Below you'll find band gaps of 8 crystals that contain oxygen, as calculated with HSE06 in VASP 6.6.1. All calculations start from structures already relaxed with r2SCAN. The column for mean atomic mass doesn't depend on the calculations at all, only on the formula.

\begin{tabular}{lrrr}
\hline
crystal & structure & band gap (eV) & mean atomic mass (u) \\
\hline
LuYSi2O7 & C2 & 6.6 & 39.3 \\
GeC3O8 & C2 & 6.5 & 19.7 \\
NaTaO3 & R-3 & 6.3 & 50.4 \\
LuYO3 & Pnma & 6.1 & 62.4 \\
MnSiO3 & R-3 & 5.3 & 26.2 \\
TaNbIn2O8 & P2 & 5.0 & 52.6 \\
Zn2GePb2O8 & C2/m & 1.8 & 57.4 \\
IrWO4 & Cmmm & 0.0 & 73.3 \\
\hline
\end{tabular}

In general, a higher mean atomic mass goes with a smaller band gap in this table. An exception shows up with NaTaO3, whose mean atomic mass of 50.4 u is higher than that of MnSiO3 (26.2 u). Its band gap, 6.3 eV, is nonetheless larger than the 5.3 eV of MnSiO3. The largest band gap in the table belongs to LuYSi2O7 at 6.6 eV, and the smallest to IrWO4 at 0.0 eV.